**Calculated shear modulus, elastic constant C33, product of resistivity and mean free path and basal-plane Drude plasma energy for crystals of space group I4/mmm**

This table covers 8 crystals of space group I4/mmm. Listed are shear modulus, elastic constant C33, product of resistivity and mean free path and basal-plane Drude plasma energy, calculated at the PBEsol level with VASP.

| crystal | shear modulus (GPa) | C33 (GPa) | resistivity × mean free path (×10⁻¹⁶ Ω m²) | basal-plane Drude plasma energy (eV) |
|---|---|---|---|---|
| Ta2Mo | 60.0 | 344.8 | 6.5 | 7.65 |
| BaFe2P2 | 62.6 | 118.7 | 19.6 | 3.25 |
| TaNi2 | 81.3 | 423.1 | 12.9 | 4.39 |
| YRu2Si2 | 83.0 | 242.4 | 12.8 | 4.19 |
| LaFe2P2 | 85.0 | 132.0 | 11.3 | 3.55 |
| TaW2 | 129.5 | 455.2 | 9.6 | 7.06 |
| ZrV2C3 | 182.8 | 590.3 | 8.7 | 4.71 |
| Ti2MoCN2 | 186.3 | 623.9 | 7.4 | 7.58 |

Basal-plane Drude plasma energy is highest for Ta2Mo (7.65 eV) and lowest for BaFe2P2 (3.25 eV). The table shows a tendency for product of resistivity and mean free path to be smaller where basal-plane Drude plasma energy is higher. TaNi2 and LaFe2P2 do not fit this pattern. Basal-plane Drude plasma energy is higher for TaNi2 (4.39 eV against 3.55 eV), while its product of resistivity and mean free path is larger (12.9 ×10⁻¹⁶ Ω m² against 11.3 ×10⁻¹⁶ Ω m²). Mean basal-plane Drude plasma energy is 6.37 eV for the 3 crystals that contain tantalum and 4.66 eV for the rest.